Calculations with Quantum ESPRESSO at the PBEsol level furnish the band gap, mean nearest-neighbour distance and effective electron mass of the 9 crystals of three elements collected in the following table. The mean atomic mass requires no calculation, being determined by the composition.

\begin{tabular}{lrrrr}
\hline
crystal & band gap (eV) & mean nearest-neighbour distance (Å) & electron mass (mₑ) & mean atomic mass (u) \\
\hline
CaTeO4 (I4\_1/a) & 2.059 & 1.94 & 0.4 & 39 \\
TiGaAu (half-Heusler) & 0.648 & 2.61 & 0.7 & 105 \\
K3AuO (Pm-3m) & 0.461 & 2.80 & 0.3 & 66 \\
SiGeO4 (I-4) & 4.755 & 1.65 & 0.6 & 27 \\
YAsO3 (R3m) & 4.171 & 1.88 & 0.9 & 42 \\
GeCO4 (P1) & 4.129 & 1.48 & 0.7 & 25 \\
Al7InP8 (R3m) & 0.900 & 2.37 & 0.3 & 34 \\
AlGa2N3 (Imm2) & 2.442 & 1.91 & 0.2 & 35 \\
ZrGe2O6 (C222) & 4.161 & 1.76 & 0.8 & 37 \\
\hline
\end{tabular}

- The band gap is largest for SiGeO4, with 4.755 eV, and smallest for K3AuO, with 0.461 eV.
- In most cases, the crystal with the larger mean nearest-neighbour distance of a given pair is the one with the smaller band gap.
- Compare YAsO3 with GeCO4: the mean nearest-neighbour distance is larger for YAsO3 (1.88 Å, against 1.48 Å), whereas the band gap is larger (4.171 eV, against 4.129 eV).
- If one separates the 3 crystals that contain germanium from the others, the mean band gap is 4.348 eV in the first group and 1.780 eV in the second.

One should expect band gaps from PBEsol to come out somewhat smaller than measured ones.